For 13 crystals that contain copper, the density of states near the Fermi level and Fermi velocity were calculated with HSE06, using the unnamed plane-wave code. The results are given in the table below.

| crystal | structure | DOS within 0.2 eV of the Fermi level (states/eV per atom) | mean Fermi velocity (×10⁵ m/s) |
|---|---|---|---|
| In2Cu | P4/mmm | 0.3 | 13.03 |
| Cu3Sn | I4/mmm | 0.2 | 11.47 |
| Cu3Si | I4/mmm | 0.2 | 11.14 |
| Cu3Ge | I4/mmm | 0.2 | 9.98 |
| YInCu2 | Heusler | 0.3 | 8.30 |
| NiCu2 | I4/mmm | 0.4 | 7.51 |
| MgScCu2 | Heusler | 0.6 | 6.03 |
| Cu2Rh | CdI2 type | 0.5 | 5.92 |
| VCu3 | P4/mmm | 0.6 | 4.96 |
| CuGeAsTe | R3m | 0.2 | 4.59 |
| TiCu3 | Fm-3m | 0.7 | 3.98 |
| Ti2CuRu | P4/mmm | 0.7 | 3.13 |
| Cu2O | antifluorite | 0.6 | 1.11 |

The density of states near the Fermi level and the Fermi velocity mostly move in opposite directions. A crystal with a higher density of states near the Fermi level usually has a lower Fermi velocity. Comparing NiCu2 with CuGeAsTe shows an exception. The density of states near the Fermi level of NiCu2 is higher (0.4 states/eV per atom against 0.2 states/eV per atom), while its Fermi velocity is higher (7.51 ×10⁵ m/s against 4.59 ×10⁵ m/s). The highest Fermi velocity in the table belongs to In2Cu (13.03 ×10⁵ m/s), and the lowest belongs to Cu2O (1.11 ×10⁵ m/s).